# Table of effective electron mass, minimum direct gap and effective hole mass for crystals of space group Pm

Calculations with revPBE in SIESTA provided the effective electron mass, minimum direct gap and effective hole mass of the 6 crystals of space group Pm listed here. All calculations start from structures relaxed with PBEsol.

| crystal | electron mass (mₑ) | minimum direct gap (eV) | hole mass (mₑ) |
|---|---|---|---|
| CdPbS2O6 | 1.05 | 3.359 | 1.6 |
| Si3Ge3N8 | 0.44 | 3.566 | 1.3 |
| Si5GeN8 | 0.52 | 4.284 | 1.1 |
| La8Se3S3N4 | 0.89 | 1.594 | 1.0 |
| La8Te3Se3N4 | 0.71 | 0.743 | 0.8 |
| YSc4In3N8 | 0.40 | 1.209 | 0.6 |

- The effective hole mass and the minimum direct gap tend to rise together: a larger effective hole mass usually comes with a larger minimum direct gap.
- CdPbS2O6 does not follow this tendency: its effective hole mass is larger than that of Si5GeN8 (1.6 mₑ compared with 1.1 mₑ), yet its minimum direct gap is smaller (3.359 eV compared with 4.284 eV).
- Among these crystals, the minimum direct gap is largest for Si5GeN8, at 4.284 eV, and smallest for La8Te3Se3N4, at 0.743 eV.